# Computed mean nearest-neighbour distance and in-plane Young's modulus for a set of sheets that contain sulfur

Listed below are 11 sheets that contain sulfur, each with its mean nearest-neighbour distance and in-plane Young's modulus as calculated with MACE-MPA-0 in MACE 0.3.16.

```json
[
  {"crystal": "TaS2", "mean nearest-neighbour distance (Å)": 2.4809, "in-plane Young's modulus (N/m)": 87},
  {"crystal": "TiS2", "mean nearest-neighbour distance (Å)": 2.4362, "in-plane Young's modulus (N/m)": 85},
  {"crystal": "ZnIn2S4", "mean nearest-neighbour distance (Å)": 2.4432, "in-plane Young's modulus (N/m)": 79},
  {"crystal": "SiGeSe2S2", "mean nearest-neighbour distance (Å)": 2.3869, "in-plane Young's modulus (N/m)": 72},
  {"crystal": "ScSnSbS4", "mean nearest-neighbour distance (Å)": 2.6948, "in-plane Young's modulus (N/m)": 68},
  {"crystal": "TiGeSe2S2", "mean nearest-neighbour distance (Å)": 2.4751, "in-plane Young's modulus (N/m)": 56},
  {"crystal": "CrGaS2I2", "mean nearest-neighbour distance (Å)": 2.5391, "in-plane Young's modulus (N/m)": 56},
  {"crystal": "GeSeS", "mean nearest-neighbour distance (Å)": 2.4890, "in-plane Young's modulus (N/m)": 55},
  {"crystal": "Cd2SeS", "mean nearest-neighbour distance (Å)": 2.7370, "in-plane Young's modulus (N/m)": 51},
  {"crystal": "Sn2SeS", "mean nearest-neighbour distance (Å)": 2.6562, "in-plane Young's modulus (N/m)": 26},
  {"crystal": "HfPtTe2SeS", "mean nearest-neighbour distance (Å)": 2.6039, "in-plane Young's modulus (N/m)": 26}
]
```

The 6 crystals that contain selenium have a mean in-plane Young's modulus of 48 N/m, the others one of 75 N/m. Crystals with a higher in-plane Young's modulus mostly have a smaller mean nearest-neighbour distance. An exception appears with TaS2 and SiGeSe2S2. Although TaS2 has the higher in-plane Young's modulus (87 N/m against 72 N/m), its mean nearest-neighbour distance of 2.4809 Å is larger than the 2.3869 Å of SiGeSe2S2.